Here we give the elastic constant C12 and transverse speed of sound for 6 crystals that contain aluminium. These are calculated values, obtained with PET-MAD-S 1.6 in UPET 0.3.1.

```
crystal           C12 (GPa)  transverse speed of sound (km/s)
InAlN2 (P3m1)        115.43                              3.91
Al2GaAs2N (P3m1)      67.16                              3.10
La3AlN (Pm-3m)        34.21                              2.74
AlPd (CsCl type)     132.51                              2.66
TaVAl6 (P4/mmm)      101.94                              4.38
TaAl5 (P-3m1)        107.02                              2.29
```

The elastic constant C12 and the transverse speed of sound appear to vary independently here. Among the crystals that contain nitrogen, 3 in number, the mean elastic constant C12 is 72.27 GPa, against 113.82 GPa among the others. Of all the crystals in the table, AlPd has the highest elastic constant C12 (132.51 GPa) and La3AlN has the lowest elastic constant C12 (34.21 GPa).